Listed here are 12 crystals that contain zinc together with their minimum direct gap, effective hole mass, density and formation energy, which were obtained from PBE calculations in VASP. Volumes from PBE are usually slightly larger than measured, so the densities are slightly too low.

| crystal | minimum direct gap (eV) | hole mass (mₑ) | density (g/cm³) | formation energy (eV/atom) |
|---|---|---|---|---|
| ZnPb2O3 (Immm) | 0.88 | 0.320 | 9.10 | -0.9745 |
| Zn2In2O5 (P6_3/mmc) | 0.72 | 2.465 | 6.03 | -1.4390 |
| Zn2SnO3 (P6_3mc) | 0.61 | 1.757 | 5.66 | -1.2191 |
| Zn4CdSe5 (I-4m2) | 0.93 | 0.201 | 5.16 | -0.6813 |
| MgZn4Te5 (R3m) | 1.15 | 0.208 | 5.03 | -0.5365 |
| Zn5HgS6 (P3m1) | 0.89 | 0.515 | 4.70 | -0.6687 |
| Zn5PbS6 (P3m1) | 1.31 | 0.557 | 4.53 | -0.6939 |
| Zn4SnTeSe4 (R3m) | 0.66 | 0.317 | 4.46 | -0.4163 |
| Zn5Cd2SeS6 (R3m) | 0.68 | 0.429 | 4.39 | -0.7098 |
| LiZnAsO4 (I-4) | 3.34 | 3.362 | 3.72 | -1.5871 |
| K6ZnSe4 (P6_3mc) | 1.69 | 1.061 | 2.79 | -1.0850 |
| K2ZrZnO4 (F-43m) | 2.08 | 3.247 | 2.75 | -2.0065 |

Of all entries, Zn4CdSe5 has the smallest effective hole mass at 0.201 mₑ, whereas LiZnAsO4 reaches 3.362 mₑ, the largest effective hole mass listed. Moving to entries with a higher formation energy, one usually finds that the effective hole mass is smaller. This does not hold for Zn5HgS6 compared with ZnPb2O3. With a higher formation energy, -0.6687 eV/atom versus -0.9745 eV/atom, Zn5HgS6 nonetheless has a larger effective hole mass, 0.515 mₑ versus 0.320 mₑ. On average, crystals that contain oxygen (5 of them) show an effective hole mass of 2.230 mₑ, and the others one of 0.470 mₑ.